### Computed mean nearest-neighbour distance and work function: films that contain carbon

Each row of the table below is one of 10 films that contain carbon. The columns give the mean nearest-neighbour distance and work function, which we calculated with PBEsol in the unnamed code.

| crystal | crystal structure | film | mean nearest-neighbour distance (Å) | work function (eV) |
|---|---|---|---|---|
| Cr2GaC(10-10) | P6_3/mmc | 4.9 Å | 2.10 | 4.50 |
| Mo2C(10-10) | P-31m | 18.0 Å | 2.07 | 4.44 |
| Zr3C2(0001) | R-3c | 5.4 Å | 2.02 | 4.18 |
| VWMo3C5(010) | – | 14 Å, V at the surface | 2.12 | 4.15 |
| Nb2AlC(10-10) | P6_3/mmc | 10.7 Å | 2.30 | 4.08 |
| Nb2V2CN3(100) | Imm2 | 4.3 Å | 2.00 | 3.99 |
| TiNbC2(110) | P4/mmm | 6.6 Å | 2.13 | 3.76 |
| Zr2CS(11-20) | P6_3/mmc | 5.1 Å | 2.32 | 3.44 |
| Ti2CN(10-10) | R-3m | 3.5 Å | 1.98 | 3.29 |
| Th3B2C3(110) | P2/m | 7.8 Å | 2.02 | 2.81 |

We looked for a trend between the mean nearest-neighbour distance and the work function and did not find one in this table.